The table lists the mean nearest-neighbour distance and surface energy of 12 films that contain nickel, calculated with PET-OMat-S in UPET 0.3.1.

| crystal | crystal structure | film | mean nearest-neighbour distance (Å) | surface energy (J/m²) |
|---|---|---|---|---|
| CoNiB2(010) | Amm2 | 5.7 Å | 1.91 | 2.73 |
| Fe4Ni(010) | Fmmm | 5.9 Å | 2.44 | 2.38 |
| NiIrSiGe(010) | Pmc2_1 | 11.8 Å | 2.36 | 2.30 |
| CoNiSiGe(010) | Pmn2_1 | 10.5 Å | 2.32 | 1.85 |
| CoNiSi4(001) | C2/m | 19.3 Å | 2.31 | 1.60 |
| TiAl3NiPt(010) | Amm2 | 7.8 Å | 2.60 | 1.56 |
| NiIrGe(001) | P4/nmm | 6.1 Å | 2.57 | 1.41 |
| AlNi(10-10) | R-3m | 7.0 Å | 2.38 | 1.35 |
| Ti2Ni(111) | antifluorite | 10.0 Å | 2.50 | 1.26 |
| Ni2SiGe(110) | Pmm2 | 9.1 Å | 2.35 | 0.79 |
| NiS(110) | rock salt | 13.2 Å | 2.29 | 0.59 |
| Ni2AsI(11-20) | P-6m2 | 5.6 Å | 2.39 | 0.29 |

At 2.60 Å, the mean nearest-neighbour distance of TiAl3NiPt(010) is the largest in the set. CoNiB2(010) has the smallest, 1.91 Å. In this set the surface energy does not follow the mean nearest-neighbour distance in any clear way. NiIrSiGe(010) and Ni2SiGe(110) agree closely in mean nearest-neighbour distance at 2.36 Å and 2.35 Å, but their surface energies of 2.30 J/m² and 0.79 J/m² are clearly apart.